Using LDA in CP2K 2026.2, density and volume per atom were calculated for 8 crystals that contain tellurium, and the table gives the results. The mean atomic mass needs no calculation of the crystal, since the formula fixes it.

\begin{tabular}{lrrrr}
\hline
crystal & structure & density (g/cm³) & volume per atom (Å³) & mean atomic mass (u) \\
\hline
SnPbTe2 & R-3m & 7.709 & 31.3 & 145 \\
NaBiTe2 & I4\_1/amd & 6.563 & 30.8 & 122 \\
Cd2SnPb2Te5 & R3m & 7.867 & 29.5 & 140 \\
GeSnTe2 & P4/mmm & 6.606 & 28.1 & 112 \\
Sb2P2Te3Se3 & Pm & 5.758 & 26.7 & 93 \\
Mo4Te7S & Pm & 7.580 & 23.9 & 109 \\
Na6TeC & P-6m2 & 2.428 & 23.7 & 35 \\
VTeSe & P-3m1 & 6.554 & 21.7 & 86 \\
\hline
\end{tabular}

SnPbTe2 shows the largest volume per atom here (31.3 Å³), VTeSe the smallest (21.7 Å³). In most cases, the volume per atom is larger where the mean atomic mass is higher. Compare Cd2SnPb2Te5 with NaBiTe2: Cd2SnPb2Te5 has the higher mean atomic mass, 140 u against 122 u, and still its volume per atom (29.5 Å³) is smaller than that of NaBiTe2 (30.8 Å³). A mean volume per atom of 29.6 Å³ belongs to the 3 crystals that contain tin. For the remaining crystals it is 25.4 Å³. LDA usually gives volumes slightly smaller than measured, and so densities slightly too high.